Here we look at 8 crystals that contain nitrogen. The table shows their elastic constant C33 and shear modulus. We calculated these values with PET-OMat-S, using UPET 0.3.1.

```
crystal,structure,C33 (GPa),shear modulus (GPa)
In5As2N3,I-4m2,93.99,27.61
ScAl2InN4,R-3m,446.45,135.28
Hf3Si3N8,R3,377.18,78.69
Fe2N3,P-3m1,633.56,100.90
Ti2Ru2CN,I-4m2,280.24,81.92
HfTa2N3,P-6m2,558.62,139.98
HfSi5N8,R-3m,477.02,192.85
Zr3N2,R3m,316.71,57.91
```

A pattern appears when we sort by shear modulus. As the shear modulus becomes higher, the elastic constant C33 mostly becomes higher. Some crystals may break the pattern. Be careful with this trend. For HfSi5N8, the shear modulus is 192.85 GPa and the elastic constant C33 is 477.02 GPa. For Fe2N3, the shear modulus is 100.90 GPa and the elastic constant C33 is 633.56 GPa. Here the higher shear modulus comes with an elastic constant C33 that is lower. Let us start with the shear modulus. HfSi5N8 has the highest shear modulus in the table, at 192.85 GPa. In5As2N3 has the lowest, at 27.61 GPa. Now split the table into two groups. 3 crystals contain hafnium. Their mean shear modulus is 137.17 GPa. The remaining crystals have a mean shear modulus of 80.72 GPa.